Table of maximum atomic spin moment and mean nearest-neighbour distance for crystals that contain cobalt

The workflow computed maximum atomic spin moment and mean nearest-neighbour distance for 16 crystals that contain cobalt. It used PBE as the method and VASP 6.6.1 as the program. The results are collected in the following table. Unlike the other values, the mean atomic mass requires no calculation. The formula determines it.

| crystal | max. spin moment of an atom (μB) | mean atomic mass (u) | mean nearest-neighbour distance (Å) |
|---|---|---|---|
| Co3Cu2Ru (P3m1) | 1.671 | 67 | 2.503 |
| K2CoNiO4 (P-3m1) | 0.766 | 32 | 2.156 |
| SrCo2P2 (I4/mmm) | 0.399 | 53 | 2.411 |
| MgCoGe2N4 (Cm) | 1.851 | 36 | 1.884 |
| CoRu4 (P-3m1) | 1.507 | 93 | 2.596 |
| Mg3ZnCoO5 (Imm2) | 2.554 | 28 | 2.120 |
| FeCoNi2 (Cmmm) | 2.704 | 58 | 2.479 |
| Mn4CoNi5 (P4/mmm) | 3.555 | 57 | 2.506 |
| CoAgO2 (P4/mmm) | 2.598 | 50 | 2.177 |
| Al3Co2Rh (P4/mmm) | 0.208 | 50 | 2.500 |
| FeCo2S4 (C2/m) | 1.656 | 43 | 2.244 |
| CoNi2Cu4Ir (Pm) | 1.483 | 78 | 2.529 |
| CoNiSeS (P3m1) | 0.507 | 57 | 2.382 |
| NdCoO3 (cubic perovskite) | 2.917 | 50 | 2.054 |
| Co2Ni2SiGe (P-6m2) | 0.359 | 56 | 2.339 |
| MgFeCo2 (P4/mmm) | 2.598 | 50 | 2.487 |

The mean nearest-neighbour distance and the mean atomic mass mostly rise together. Where the mean nearest-neighbour distance is larger, the mean atomic mass is usually higher too. Al3Co2Rh and CoNiSeS are an example of an exception. Although the mean nearest-neighbour distance of Al3Co2Rh is larger, at 2.500 Å against 2.382 Å, its mean atomic mass is lower, at 50 u against 57 u.